### Computed heat capacity at 300 K, refractive index and c-axis lattice thermal conductivity at 300 K for crystals that contain aluminium

For 10 crystals that contain aluminium, the heat capacity at 300 K, refractive index and c-axis lattice thermal conductivity at 300 K given below were calculated with PBEsol in Quantum ESPRESSO 7.5.

```
crystal   structure  isobaric heat capacity at 300 K (J/(K·mol of atoms))  long-wavelength refractive index  c-axis lattice thermal conductivity at 300 K (W/(m K))
AlInP2        P-4m2                                                 21.70                             3.095                                                    27.6
GaAlP2        P-4m2                                                 21.25                             3.083                                                    42.2
ScAlInN3       P3m1                                                 19.55                             2.862                                                     7.5
Al2GaN3      I4/mmm                                                 17.83                             2.446                                                    19.1
ScAlN2        P-4m2                                                 17.36                             2.441                                                    56.7
Al2GaN3       P-3m1                                                 17.77                             2.439                                                    16.5
AlCuO2         R-3m                                                 17.82                             2.404                                                    71.9
GaAlN2        P-4m2                                                 16.54                             2.280                                                    69.5
GaAlN2         P3m1                                                 16.59                             2.269                                                   118.7
Al2GaN3        P3m1                                                 16.15                             2.236                                                    78.8
```

The lowest c-axis lattice thermal conductivity at 300 K, 7.5 W/(m K), belongs to ScAlInN3, and the highest, 118.7 W/(m K), to GaAlN2 (P3m1). Crystals with a higher refractive index tend to have a lower c-axis lattice thermal conductivity at 300 K. GaAlP2 is an exception: its refractive index is higher than that of Al2GaN3 (P-3m1) (3.083 against 2.439), yet its c-axis lattice thermal conductivity at 300 K is higher (42.2 W/(m K) against 16.5 W/(m K)). Comparing AlInP2 with ScAlInN3 gives a further deviation, since AlInP2 combines the higher refractive index (3.095, against 2.862 for ScAlInN3) with the higher c-axis lattice thermal conductivity at 300 K (27.6 W/(m K), against 7.5 W/(m K)). GaAlN2 (P-4m2) and GaAlN2 (P3m1) are almost alike in refractive index, at 2.280 and 2.269, while their values of c-axis lattice thermal conductivity at 300 K, 69.5 W/(m K) and 118.7 W/(m K), are well apart.